Calculated values of formation energies are reported here for 13 crystals that contain tungsten. They were obtained with GPAW at the PBE+D3(BJ) level. The mean atomic mass listed in the table is not a calculated quantity but follows directly from the chemical formula.

```
crystal            formation energy (eV/atom)  mean atomic mass (u)
Nb2WMoS8 (P3m1)                         −1.07                    60
WMoS4 (Pmn2_1)                          −0.81                    68
TiWSe2S2 (P3m1)                         −0.94                    76
W2Mo2Se3S5 (Cm)                         −0.85                    80
TaWS4 (P2/m)                            −0.92                    82
W2Sn2Se5S3 (P3m1)                       −0.33                    91
NbW3Se5S3 (Cm)                          −0.77                    95
WTeC (Cmc2_1)                            0.58                   108
WGe2 (I4/mmm)                           −0.05                   110
NbW3Te4SeS3 (Pm)                        −0.51                   111
HfWSe4 (P-6m2)                          −0.79                   113
Ta2W2TeSe7 (P3m1)                       −0.61                   117
W4TeSe7 (Cm)                            −0.49                   118
```

The formation energy and the mean atomic mass are positively correlated in this set, in that a higher formation energy usually goes together with a higher mean atomic mass. The trend does not hold for W2Sn2Se5S3 and HfWSe4. The formation energy is higher for W2Sn2Se5S3 (−0.33 eV/atom) than for HfWSe4 (−0.79 eV/atom), but the mean atomic mass of W2Sn2Se5S3, 91 u, is lower than the 113 u of HfWSe4. A comparison of WTeC with Ta2W2TeSe7 gives a further counter-example. Despite its higher formation energy (0.58 eV/atom, against −0.61 eV/atom for Ta2W2TeSe7), WTeC shows a mean atomic mass of 108 u, which is lower than the value of 117 u obtained for Ta2W2TeSe7. Of the crystals listed, 8 contain sulfur. Their formation energy averages −0.78 eV/atom, whereas the remaining crystals average −0.27 eV/atom. The formation energy ranges from −1.07 eV/atom for Nb2WMoS8 to 0.58 eV/atom for WTeC.